In the following table you will find 6 crystals of space group Cmcm that contain sulfur together with their bulk modulus, shear modulus and density. All of these numbers were calculated with PET-OMAD-S in UPET 0.3.1.

| crystal | bulk modulus (GPa) | shear modulus (GPa) | density (g/cm³) |
|---|---|---|---|
| RbCuS2 | 18 | 5.2 | 2.87 |
| NaAgS | 26 | 14.8 | 4.39 |
| Pb3SeS2 | 52 | 24.0 | 7.95 |
| CdSO4 | 59 | 27.3 | 4.36 |
| NaY2CuS4 | 58 | 32.7 | 3.90 |
| MgSO4 | 70 | 51.9 | 3.00 |

I find the highest density for Pb3SeS2, 7.95 g/cm³, and the lowest for RbCuS2, 2.87 g/cm³. In this table I see no clear relation between the density and the shear modulus.